Sheets that contain chlorine: layer spacing and maximum atomic spin moment

This table gives 8 sheets that contain chlorine and their layer spacing and maximum atomic spin moment. All values come from PBE+D3(BJ) calculations run in VASP.

\begin{tabular}{lrrr}
\hline
crystal & form & layer spacing (Å) & max. spin moment of an atom (μB) \\
\hline
Ca2FeClO3 & 2 layers & 13.7468 & 3.434 \\
VClO & 2 layers & 7.8471 & 1.880 \\
MnPbI2Cl2 & 2 layers & 6.4464 & 4.429 \\
NiICl & turned 180°, Cl over Ni & 6.0333 & 1.306 \\
NiBrCl & turned 180°, Cl over Cl & 5.9288 & 1.407 \\
TiRhCl6 & 2 layers & 5.8778 & 0.412 \\
VCl3 & 2 layers & 5.7976 & 1.851 \\
CuCl2 & 3 layers & 5.7439 & 0.492 \\
\hline
\end{tabular}

The layer spacing ranges from 5.7439 Å for CuCl2 to 13.7468 Å for Ca2FeClO3. The maximum atomic spin moment and the layer spacing tend to rise together. A larger maximum atomic spin moment usually goes with a larger layer spacing. The tendency does not hold for VCl3 and NiICl. The maximum atomic spin moment of VCl3 is larger: 1.851 μB against 1.306 μB. But its layer spacing is smaller: 5.7976 Å against 6.0333 Å.